Crystals of two elements, with calculated volume per atom and density

For 12 crystals of two elements, the volume per atom and density were calculated with PBE+SOC in the unnamed code and collected in the table below. The mean atomic mass was not a calculated result. It followed directly from the chemical formula.

| crystal | structure | volume per atom (Å³) | mean atomic mass (u) | density (g/cm³) |
|---|---|---|---|---|
| NbW | CsCl type | 17.00 | 138.37 | 13.52 |
| SiGe | I-4m2 | 17.25 | 50.36 | 4.85 |
| TaN | wurtzite | 13.12 | 97.48 | 12.34 |
| TaMo | Cmmm | 16.88 | 138.45 | 13.62 |
| NbC | rock salt | 11.28 | 52.46 | 7.73 |
| MoN | rock salt | 10.19 | 54.98 | 8.96 |
| TlBr | rock salt | 38.47 | 142.14 | 6.14 |
| GaGe | I-4m2 | 19.18 | 71.18 | 6.16 |
| BaZr3 | Fm-3m | 26.51 | 102.75 | 6.44 |
| TaRe | Cmmm | 16.40 | 183.58 | 18.58 |
| ScN | rock salt | 11.48 | 29.48 | 4.27 |
| TaGe | I-4m2 | 18.13 | 126.79 | 11.61 |

TaRe showed the highest density in the table (18.58 g/cm³), while the lowest density, 4.27 g/cm³, was found for ScN. Crystals with a higher mean atomic mass tended to have a higher density as well. Compared with TaN, TlBr had a higher mean atomic mass, 142.14 u against 97.48 u, but a lower density, 6.14 g/cm³ against 12.34 g/cm³, contrary to the tendency. TlBr was the less dense of the two even though its atoms were heavier than those of TaN. The reason was that they took up more room, with a volume per atom of 38.47 Å³ against 13.12 Å³.